Calculated density of states near the Fermi level and elastic constant C12 of crystals of space group F-43m

For 9 crystals of space group F-43m, the table gives the density of states near the Fermi level and elastic constant C12 obtained from r2SCAN calculations in the unnamed plane-wave code.

| crystal | DOS within 0.2 eV of the Fermi level (states/eV per atom) | C12 (GPa) |
|---|---|---|
| NbNiWMo | 1.134 | 223.3 |
| TiAgPtRu | 0.864 | 199.7 |
| AlNiWMo | 0.776 | 194.1 |
| TaRuWMo | 0.693 | 192.7 |
| TiAlIrW | 1.013 | 188.1 |
| MnCoIrGe | 0.248 | 183.6 |
| AlNiCu2 | 0.386 | 164.8 |
| MnCoRhGe | 0.267 | 162.0 |
| TiNbRuMo | 0.763 | 131.5 |

At 223.3 GPa, the elastic constant C12 of NbNiWMo is the highest in the set. That of TiNbRuMo, 131.5 GPa, is the lowest. Crystals with a higher density of states near the Fermi level mostly have a higher elastic constant C12 as well. An exception is TiNbRuMo against MnCoIrGe: TiNbRuMo has the higher density of states near the Fermi level of the two (0.763 states/eV per atom against 0.248 states/eV per atom), yet its elastic constant C12 of 131.5 GPa is lower than that of MnCoIrGe (183.6 GPa). Although the density of states near the Fermi level of AlNiWMo (0.776 states/eV per atom) is close to that of TiNbRuMo (0.763 states/eV per atom), the elastic constants C12 are clearly apart, 194.1 GPa and 131.5 GPa.

Whether every one of these crystals can actually be made is not something these calculations can show. Some of them exist only on paper.